## Elastic constant C44, longitudinal speed of sound, Debye temperature and Poisson's ratio of crystals of space group R3

Here we compare 16 crystals of space group R3 by their elastic constant C44, longitudinal speed of sound, Debye temperature and Poisson's ratio. All values come from calculations with PET-OMat-S in UPET.

```json
[
  {"crystal": "NaLiTaNbS6", "C44 (GPa)": 10.12, "longitudinal speed of sound (km/s)": 3.855, "elastic Debye temperature (K)": 239, "Poisson's ratio": 0.3162},
  {"crystal": "Hf3Nb3SnSb", "C44 (GPa)": 51.88, "longitudinal speed of sound (km/s)": 4.043, "elastic Debye temperature (K)": 230, "Poisson's ratio": 0.3648},
  {"crystal": "ScRuBi2O6", "C44 (GPa)": 57.01, "longitudinal speed of sound (km/s)": 4.601, "elastic Debye temperature (K)": 328, "Poisson's ratio": 0.3271},
  {"crystal": "Al4CuPt3", "C44 (GPa)": 54.97, "longitudinal speed of sound (km/s)": 4.768, "elastic Debye temperature (K)": 320, "Poisson's ratio": 0.3422},
  {"crystal": "Al4Pt3Ir", "C44 (GPa)": 75.78, "longitudinal speed of sound (km/s)": 4.808, "elastic Debye temperature (K)": 333, "Poisson's ratio": 0.3258},
  {"crystal": "MnRu3Ge4", "C44 (GPa)": 53.87, "longitudinal speed of sound (km/s)": 5.039, "elastic Debye temperature (K)": 366, "Poisson's ratio": 0.3031},
  {"crystal": "Si3Pb3N8", "C44 (GPa)": 49.82, "longitudinal speed of sound (km/s)": 5.160, "elastic Debye temperature (K)": 359, "Poisson's ratio": 0.3396},
  {"crystal": "Li2NbBiO6", "C44 (GPa)": 68.42, "longitudinal speed of sound (km/s)": 5.658, "elastic Debye temperature (K)": 481, "Poisson's ratio": 0.2429},
  {"crystal": "ScTi2BiO6", "C44 (GPa)": 55.57, "longitudinal speed of sound (km/s)": 5.953, "elastic Debye temperature (K)": 421, "Poisson's ratio": 0.3475},
  {"crystal": "Co3PtSi4", "C44 (GPa)": 70.82, "longitudinal speed of sound (km/s)": 5.997, "elastic Debye temperature (K)": 436, "Poisson's ratio": 0.3374},
  {"crystal": "ScIn3O6", "C44 (GPa)": 61.52, "longitudinal speed of sound (km/s)": 6.195, "elastic Debye temperature (K)": 453, "Poisson's ratio": 0.3197},
  {"crystal": "TaWMoN3", "C44 (GPa)": 150.92, "longitudinal speed of sound (km/s)": 6.691, "elastic Debye temperature (K)": 553, "Poisson's ratio": 0.2888},
  {"crystal": "Mn3SO6", "C44 (GPa)": 50.88, "longitudinal speed of sound (km/s)": 6.720, "elastic Debye temperature (K)": 539, "Poisson's ratio": 0.3071},
  {"crystal": "ScAlFe2O6", "C44 (GPa)": 90.95, "longitudinal speed of sound (km/s)": 8.341, "elastic Debye temperature (K)": 686, "Poisson's ratio": 0.2930},
  {"crystal": "Mg2SiGeO6", "C44 (GPa)": 83.35, "longitudinal speed of sound (km/s)": 8.577, "elastic Debye temperature (K)": 768, "Poisson's ratio": 0.2528},
  {"crystal": "ScAl5N6", "C44 (GPa)": 102.61, "longitudinal speed of sound (km/s)": 9.690, "elastic Debye temperature (K)": 811, "Poisson's ratio": 0.2646}
]
```

Of all entries, Hf3Nb3SnSb has the highest Poisson's ratio, at 0.3648, and Li2NbBiO6 the lowest Poisson's ratio, at 0.2429. As a rule, the Debye temperature is lower where the Poisson's ratio is higher. ScTi2BiO6 runs against this tendency: its Poisson's ratio is higher than that of NaLiTaNbS6 (0.3475 against 0.3162), yet its Debye temperature is higher (421 K against 239 K).